Crystals of space group R3: calculated minimum optical phonon frequency and bulk modulus

Here we compare 9 crystals of space group R3 in terms of their minimum optical phonon frequency and bulk modulus. The values were computed with PET-OMAD-S, using UPET 0.3.1.

| crystal | min. optical phonon at Γ (cm⁻¹) | bulk modulus (GPa) |
|---|---|---|
| HfSi5C6 | 132.13 | 194.3 |
| Al2Ga3InN6 | 123.92 | 174.7 |
| MgCdGe2O6 | 128.81 | 163.7 |
| Li2ZrMoO6 | 155.69 | 100.6 |
| CuAuSn2 | 52.16 | 85.2 |
| Si13Sn | 99.48 | 82.7 |
| Zn6TeSe5 | 48.34 | 59.1 |
| Li2TaVSe6 | 45.74 | 43.9 |
| Mg6TeSe5 | 44.84 | 42.4 |

- The minimum optical phonon frequency is highest for Li2ZrMoO6 (155.69 cm⁻¹) and lowest for Mg6TeSe5 (44.84 cm⁻¹).
- As a rule, crystals with a higher minimum optical phonon frequency also tend to have a higher bulk modulus, though the tendency is not strict.
- One exception is Li2ZrMoO6: its minimum optical phonon frequency of 155.69 cm⁻¹ is higher than that of Al2Ga3InN6 (123.92 cm⁻¹), but its bulk modulus, 100.6 GPa, is lower than the 174.7 GPa of Al2Ga3InN6.
- If we separate out the 3 crystals that contain selenium, their mean minimum optical phonon frequency comes to 46.31 cm⁻¹, while the rest average 115.36 cm⁻¹.